All entries in the table below, the work function and density of states near the Fermi level of 17 films with (100) faces, are results of calculations with HSE06 performed in the unnamed code. These calculations start from structures previously relaxed with PBEsol.

| crystal | crystal structure | film | work function (eV) | DOS within 0.2 eV of the Fermi level (states/eV per atom) |
|---|---|---|---|---|
| La5As4P(100) | Immm | 6.5 Å | 3.42 | 0.357 |
| BaCo2Ge2(100) | I4/mmm | 9.9 Å | 3.62 | 0.477 |
| MgHf2In4(100) | – | 10 Å, Mg at the surface | 3.62 | 0.718 |
| Hf2In4Tl(100) | – | 10 Å, Tl at the surface | 3.79 | 0.569 |
| Ca5Co6Ni4Si10(100) | – | 10 Å, Ni at the surface | 3.92 | 0.308 |
| CaCo2Si2(100) | I4/mmm | 11.5 Å | 4.01 | 0.347 |
| Hf2Ge2BiSb(100) | – | 8 Å, Bi at the surface | 4.02 | 0.436 |
| InAu3BiSb(100) | P2_1/m | 14.8 Å | 4.17 | 0.340 |
| Zn3Ru(100) | – | 7 Å, Zn at the surface | 4.22 | 0.458 |
| YNiCuSi2(100) | – | 8 Å, Ni at the surface | 4.25 | 0.534 |
| VRh8(100) | – | 8 Å, Rh at the surface | 4.27 | 0.768 |
| Hf5Ge3Pb2Te5(100) | – | 10 Å, Pb at the surface | 4.28 | 0.231 |
| Hf3Ta2NbSi4(100) | – | 14 Å, Nb at the surface | 4.28 | 0.557 |
| ZrCoBC(100) | – | 10 Å, Co at the surface | 4.35 | 0.257 |
| Hf5Si2Ge3Te5(100) | – | 10 Å, Si at the surface | 4.52 | 0.233 |
| Nb2Te3(100) | C2/m | 12.4 Å | 4.74 | 0.293 |
| VRh5Ir3(100) | – | 8 Å, Ir at the surface | 4.74 | 0.748 |

Of the crystals in the table, VRh8(100) has the highest density of states near the Fermi level, at 0.768 states/eV per atom, and Hf5Ge3Pb2Te5(100) the lowest, at 0.231 states/eV per atom. No clear connection between the work function and the density of states near the Fermi level emerges from these data. For the 3 crystals that contain tellurium, the density of states near the Fermi level averages 0.252 states/eV per atom. The other crystals in the table average 0.491 states/eV per atom. It is instructive to look at YNiCuSi2(100) and Hf5Ge3Pb2Te5(100). Their work function hardly differs (4.25 eV, 4.28 eV), but the density of states near the Fermi level of YNiCuSi2(100) is 0.534 states/eV per atom and that of Hf5Ge3Pb2Te5(100) is 0.231 states/eV per atom.